### Young's modulus, elastic constant C12, elastic constant C44 and Debye temperature for crystals that contain antimony

This page collects calculated Young's modulus, elastic constant C12, elastic constant C44 and Debye temperature for 8 crystals that contain antimony. The calculations used PET-MAD-S 1.6+D3(BJ) as implemented in UPET.

| crystal | Young's modulus (GPa) | C12 (GPa) | C44 (GPa) | elastic Debye temperature (K) |
|---|---|---|---|---|
| B7Sb4P3 (R3m) | 248.9 | 66.59 | 94.3 | 599 |
| AgSbO3 (Fd-3m) | 180.4 | 102.69 | 77.5 | 447 |
| Ga3SbAsP (P3m1) | 96.6 | 37.42 | 35.3 | 316 |
| Al5Sb4As (I-4) | 76.6 | 34.82 | 40.1 | 294 |
| AlGa4Sb5 (R3m) | 71.4 | 32.70 | 24.8 | 249 |
| GaInSb2 (P3m1) | 62.8 | 31.50 | 20.2 | 219 |
| AlGa3TlSb5 (R3m) | 62.1 | 30.75 | 21.0 | 218 |
| In4SbAs3 (P-43m) | 59.1 | 44.14 | 30.8 | 215 |

Of all entries, B7Sb4P3 reaches the highest Young's modulus with 248.9 GPa, while In4SbAs3 stays at 59.1 GPa, the lowest value listed. The order by Debye temperature and the order by Young's modulus are identical, without exception. Averaged over the 4 crystals that contain gallium, the Young's modulus is 73.2 GPa. For the rest it is 141.2 GPa.